Listed here are 7 films that contain phosphorus together with their minimum direct gap and ionisation energy. The calculations used AM05 as implemented in SIESTA. The crystal structures were relaxed beforehand with PBEsol.

| crystal | crystal structure | film | minimum direct gap (eV) | ionisation energy (eV) |
|---|---|---|---|---|
| In3SbP2(010) | Imm2 | 12.9 Å | 0.62 | 4.470 |
| Al2GaP2N(100) | Imm2 | 7.2 Å | 0.66 | 5.045 |
| In6SbAs3P2(10-10) | P31m | 6.4 Å | 1.33 | 5.048 |
| Sr2Zn2AsPF2(100) | – | 8 Å, P at the surface | 1.46 | 3.250 |
| BP(10-10) | wurtzite | 5.5 Å | 1.67 | 5.263 |
| AlInP2(11-20) | R3m | 8.0 Å | 1.71 | 5.324 |
| AlP(10-10) | wurtzite | 6.7 Å | 2.08 | 5.552 |

At the top of the range in ionisation energy stands AlP(10-10) with 5.552 eV. At the bottom stands Sr2Zn2AsPF2(100) with 3.250 eV. As a rule, the entries with a larger minimum direct gap are also those with a higher ionisation energy. Compare Sr2Zn2AsPF2(100) with Al2GaP2N(100). Sr2Zn2AsPF2(100) has the larger minimum direct gap, 1.46 eV against 0.66 eV, and still its ionisation energy of 3.250 eV is lower than the 5.045 eV of Al2GaP2N(100). For the 3 entries that contain aluminium, the mean ionisation energy comes to 5.307 eV, while the rest come to 4.508 eV.